The table below lists the electron affinity and minimum direct gap of 8 films with (11-20) faces, all calculated with PBEsol+D3(BJ) in GPAW 26.7.0. Prior to the calculations reported here, each structure was relaxed with r2SCAN.

```
crystal	crystal structure	film	electron affinity (eV)	minimum direct gap (eV)
Zn2TeSe(11-20)	P3m1	8.4 Å	3.656	1.897
MgHg2Te2S(11-20)	P3m1	4.5 Å	3.668	1.824
Zn3SeS2(11-20)	P3m1	7.7 Å	3.718	2.218
ZnBeCdSe3(11-20)	P3m1	7.9 Å	3.892	1.922
Ga2AsP(11-20)	R3m	7.8 Å	4.007	1.689
InBP2(11-20)	R3m	5.4 Å	4.017	0.413
InAs(11-20)	wurtzite	6.4 Å	4.220	1.179
ZnCdSe2(11-20)	P3m1	10.3 Å	4.221	1.504
```

Where the minimum direct gap is larger, the electron affinity is mostly smaller. For Zn3SeS2(11-20) and Zn2TeSe(11-20) the tendency does not hold. With 2.218 eV, the minimum direct gap of Zn3SeS2(11-20) is larger than the 1.897 eV of Zn2TeSe(11-20), yet its electron affinity, 3.718 eV, is larger than 3.656 eV. In the comparison of ZnBeCdSe3(11-20) with MgHg2Te2S(11-20), the tendency is broken once more. Here ZnBeCdSe3(11-20) has the larger minimum direct gap of the two, at 1.922 eV against 1.824 eV, whereas its electron affinity of 3.892 eV is larger than the 3.668 eV of MgHg2Te2S(11-20). The minimum direct gap spans from 0.413 eV for InBP2(11-20) up to 2.218 eV for Zn3SeS2(11-20). The 4 crystals that contain selenium have a mean minimum direct gap of 1.885 eV, the others one of 1.276 eV.